# Survey of mean nearest-neighbour distance, formation energy, minimum optical phonon frequency and maximum zone-centre phonon frequency without LO shift in crystals that contain tin

Here are 15 crystals that contain tin with their mean nearest-neighbour distance, formation energy, minimum optical phonon frequency and maximum zone-centre phonon frequency without LO shift. Every value was computed with MACE-MPA-0, and the runs were done in MACE 0.3.16.

```
crystal        structure  mean nearest-neighbour distance (Å)  formation energy (eV/atom)  min. optical phonon at Γ (cm⁻¹)  max. phonon at Γ, no LO shift (cm⁻¹)
Si2GeSnO8           Cmmm                                 1.84                     -2.1975                              149                                870.11
ZnSnO3                Cm                                 1.99                     -1.5376                               66                                648.97
Hf2Cd3SnO9          P3m1                                 2.10                     -2.0935                             -237                                810.90
LaAlSnPbO6         F-43m                                 2.10                     -2.4244                             -182                                750.61
HfRuSn2O6           I4/m                                 2.13                     -1.8518                              -79                                735.52
Ca3HfSnO7           I4mm                                 2.13                     -2.8626                             -137                                763.89
SrSn2PbO6           I4mm                                 2.18                     -1.9343                             -142                                706.58
ZrHfSn2O6          Fm-3m                                 2.25                     -2.5021                             -213                                817.20
Li2MnSnS4          I-42m                                 2.42                     -0.8638                              100                                371.87
Cu4Hg2GeSnSe8       Amm2                                 2.48                     -0.2689                               28                                226.02
Cu3Au3Sn2          P-6m2                                 2.78                      0.0045                               29                                164.29
Li4InAu2Sn           R3m                                 2.82                     -0.5094                               40                                330.81
In2Au2Sn           P-3m1                                 2.86                     -0.1691                               36                                120.64
CaGe2Sn2           P-3m1                                 2.88                     -0.1747                               57                                137.44
Cs2SnPbCl6        P4/mmm                                 3.07                     -1.6070                              -85                                252.96
```

As a rule, though not without exceptions, a crystal with a larger mean nearest-neighbour distance in this table has a lower maximum zone-centre phonon frequency without LO shift. Not every crystal fits, though. ZrHfSn2O6 has a mean nearest-neighbour distance of 2.25 Å against 1.99 Å for ZnSnO3, but its maximum zone-centre phonon frequency without LO shift, at 817.20 cm⁻¹, is higher than the 648.97 cm⁻¹ of ZnSnO3. The mean nearest-neighbour distance spans from 1.84 Å for Si2GeSnO8 up to 3.07 Å for Cs2SnPbCl6. In the phonon table, a negative frequency stands for an imaginary one. It means the structure is not stable in this form.